The density and lattice parameter a shown here for 7 crystals of space group Pmmm that contain antimony come from r2SCAN calculations run in VASP. No calculation is involved in the mean atomic mass, which is taken from the formula. Whether every crystal listed here can actually be made is not settled by these calculations. Some are known only on paper.

| crystal | mean atomic mass (u) | density (g/cm³) | a (Å) |
|---|---|---|---|
| Hg3Sb | 180.88 | 11.20 | 3.327 |
| NiCuPdSb | 87.60 | 10.08 | 3.763 |
| LiLaCdSb2 | 100.36 | 6.33 | 4.332 |
| LiLaCdSbAs | 90.99 | 6.27 | 4.214 |
| Ba2AuSbTe4 | 137.97 | 6.08 | 4.725 |
| Ba2AuSbSe4 | 113.66 | 5.96 | 4.430 |
| Ba2AuSbS4 | 90.20 | 5.18 | 4.235 |

Where the density is higher, the lattice parameter a tends to be smaller. Compared with Ba2AuSbS4, Ba2AuSbTe4 has the higher density (6.08 g/cm³ against 5.18 g/cm³), yet its lattice parameter a, at 4.725 Å against 4.235 Å, is larger.